Calculations with BEEF-vdW in VASP 6.6.1 gave the elastic constant C11, shear modulus and transverse speed of sound of the 9 crystals that contain cobalt shown below.

```
crystal     structure  C11 (GPa)  shear modulus (GPa)  transverse speed of sound (km/s)
Fe2CoPb         F-43m     141.49                   38                             1.879
In2Co          P4/mmm     149.09                   43                             2.326
FeCo2Pb       Heusler     162.95                   42                             1.969
Fe2CoSn         F-43m     185.21                   59                             2.587
InFeCo2       Heusler     198.30                   62                             2.638
Fe2CoGe         F-43m     237.40                   78                             3.016
GaFeCo2       Heusler     245.34                   86                             3.175
Al4Co2AgRu     I4/mmm     271.36                   86                             3.554
Al4Co2RhRu     I4/mmm     344.39                  118                             4.091
```

At the two ends of the range in transverse speed of sound stand Al4Co2RhRu, with 4.091 km/s, and Fe2CoPb, with 1.879 km/s. A higher shear modulus generally goes with a higher transverse speed of sound.

The 6 crystals that contain iron have a mean transverse speed of sound of 2.544 km/s, against 3.324 km/s for the others. In the series Fe2CoGe 3.016 km/s, Fe2CoSn 2.587 km/s, Fe2CoPb 1.879 km/s, only one element changes, moving down its group, and the transverse speed of sound decreases each time.